The table lists the band gap, volume per atom and density of 14 crystals that contain scandium, calculated with PBEsol in VASP 6.6.1.

```
crystal     structure  band gap (eV)  volume per atom (Å³)  density (g/cm³)
ScAl3N4            Cm           3.62                  11.3             3.33
YScGa2N4       P4/mmm           0.00                  11.5             5.95
ScGaP2          P-4m2           0.76                  22.7             3.24
ScAl2N3        Cmc2_1           2.82                  11.5             3.39
Sc3AlGa4P8       Fmm2           1.03                  22.1             3.24
Sc3TlC          Pm-3m           0.00                  18.3             6.39
Sc5AlN6         P-6m2           0.68                  12.7             3.66
YScGa2N4         P3m1           1.90                  13.6             5.01
Na2LiScF6       Fm-3m           6.14                  12.4             2.85
NaLaScNbO6       C2/m           3.06                  12.6             5.22
ScAuP           P-62m           0.00                  16.8             8.99
ScPb2PO6       P4/mmm           0.66                  11.9             8.19
ScNi2Sb       Heusler           0.00                  14.7             8.03
Y3Sc2InN6          Pm           0.50                  13.0             5.91
```

Across the table, band gap and density mostly move in opposite directions, a larger band gap usually meaning a lower density. Despite a band gap of 3.06 eV, larger than the 0.76 eV of ScGaP2, NaLaScNbO6 has a density of 5.22 g/cm³, which is higher than the 3.24 g/cm³ of ScGaP2.